Calculated mean nearest-neighbour distance and net spin moment per atom of crystals of space group P6_3/mmc

For 13 crystals of space group P6_3/mmc, the table gives the mean nearest-neighbour distance and net spin moment per atom as calculated with PBEsol in VASP 6.6.1.

```
crystal  mean nearest-neighbour distance (Å)  net moment per atom (μB)
EuTl2                                 3.1010                      2.34
CsCrI3                                3.0532                      0.80
NdCdAu                                2.9591                      1.20
EuAgSb                                2.9329                      2.33
EuAuSb                                2.9138                      2.33
EuCuSb                                2.7950                      2.34
Zr2VC                                 2.4388                      0.28
CrNiGe                                2.4055                      0.62
Nb2VC                                 2.3301                      0.36
CrP                                   2.2514                      0.57
Cr4AlN3                               2.0609                      0.75
YTiO3                                 2.0324                      0.04
YVO3                                  2.0222                      0.34
```

Where the mean nearest-neighbour distance is larger, the net spin moment per atom is mostly larger too. The tendency does not hold for CsCrI3 and EuCuSb: the mean nearest-neighbour distance of CsCrI3 is larger (3.0532 Å against 2.7950 Å), but its net spin moment per atom, 0.80 μB, is smaller than that of EuCuSb, 2.34 μB. Averaged over the 4 crystals that contain europium, the net spin moment per atom is 2.33 μB, against 0.55 μB for the rest.